**Band gaps of crystals of space group Cm**

For 8 crystals of space group Cm I computed the band gaps with PBEsol in SIESTA, and the results are collected in the table below. The crystal structures were relaxed beforehand with PBE. The mean atomic mass is included for reference and follows from the formula, not from any calculation.

```
crystal    band gap (eV)  mean atomic mass (u)
SiSn11               0.0                   111
MnFe5Co              0.0                    56
AlNiCu               0.0                    50
Ti6TaVC4             0.0                    47
In2SiGeO7            2.1                    40
Ga2SiGeO7            2.3                    32
Al2SiGeO7            3.3                    24
AlB2N3               3.1                    15
```

There is a general tendency for the mean atomic mass to be lower where the band gap is larger, with some exceptions. The trend breaks for Al2SiGeO7 relative to AlB2N3, where a larger band gap (3.3 eV rather than 3.1 eV) comes with a mean atomic mass that is higher, namely 24 u rather than 15 u. In the sequence Al2SiGeO7 3.3 eV, Ga2SiGeO7 2.3 eV, In2SiGeO7 2.1 eV, each step down the group gives a smaller value of the band gap. The 3 crystals that contain germanium have a mean band gap of 2.6 eV, against 0.6 eV for the rest.